We calculated the surface energy, minimum direct gap, ionisation energy and mean nearest-neighbour distance of 17 films with (110) faces that contain selenium with r2SCAN. The runs were done in VASP. The table below collects the results.

| crystal | crystal structure | film | surface energy (J/m²) | minimum direct gap (eV) | ionisation energy (eV) | mean nearest-neighbour distance (Å) |
|---|---|---|---|---|---|---|
| SrSe(110) | rock salt | 11.0 Å | 0.83 | 2.13 | 4.2 | 3.06 |
| Sn4PbSe5(110) | I4/mmm | 12.0 Å | 0.07 | 0.83 | 4.2 | 2.77 |
| Pb2SeS(110) | P4/mmm | 9.0 Å | 0.30 | 1.02 | 4.5 | 2.93 |
| Pb2TeSe(110) | P4mm | 6.3 Å | 0.15 | 1.37 | 4.6 | 2.88 |
| SnSe(110) | rock salt | 8.4 Å | 0.16 | 1.07 | 4.7 | 2.77 |
| TlCuSe2(110) | I-42d | 4.1 Å | 0.29 | 0.38 | 5.0 | 2.40 |
| Pb3TeSe2(110) | P2/m | 7.6 Å | 0.35 | 1.06 | 5.0 | 2.88 |
| CsYHgSe3(110) | Cmcm | 4.1 Å | 0.45 | 2.34 | 5.1 | 2.75 |
| InCuSe2(110) | I-42d | 6.1 Å | 0.40 | 1.25 | 5.3 | 2.41 |
| GaCuSe2(110) | I-42d | 5.9 Å | 0.41 | 1.17 | 5.5 | 2.36 |
| Ga2SeS(110) | Pmn2_1 | 10.4 Å | 0.52 | 1.75 | 5.8 | 2.33 |
| InAgSe2(110) | I-42d | 8.6 Å | 0.35 | 1.43 | 5.9 | 2.56 |
| CdSe(110) | zinc blende | 11.0 Å | 0.37 | 1.64 | 5.9 | 2.62 |
| ZnSe(110) | zinc blende | 12.0 Å | 0.42 | 2.25 | 6.0 | 2.41 |
| MgSe(110) | zinc blende | 6.3 Å | 0.57 | 3.39 | 6.1 | 2.51 |
| BeSe(110) | zinc blende | 9.2 Å | 0.56 | 3.42 | 6.3 | 2.19 |
| LiGaSe2(110) | I-42d | 8.3 Å | 0.46 | 2.86 | 6.3 | 2.39 |

Among these crystals, the minimum direct gap is largest for BeSe(110) (3.42 eV). It is smallest for TlCuSe2(110) (0.38 eV). We observe a positive trend between the surface energy and the minimum direct gap. Exceptions may occur. An exception appears for Pb3TeSe2(110) and Pb2TeSe(110). Their surface energies are 0.35 J/m² and 0.15 J/m², so the surface energy of Pb3TeSe2(110) is higher. Their minimum direct gaps are 1.06 eV and 1.37 eV, so the minimum direct gap of Pb3TeSe2(110) is smaller. The comparison of SrSe(110) with LiGaSe2(110) gives another counterexample. For SrSe(110), the surface energy is 0.83 J/m², and for LiGaSe2(110), it is 0.46 J/m². Despite the higher surface energy, SrSe(110) has a minimum direct gap of 2.13 eV, which is smaller than the 2.86 eV of LiGaSe2(110). For the 3 crystals that contain copper, the minimum direct gap averages 0.93 eV. For the others, it averages 1.90 eV.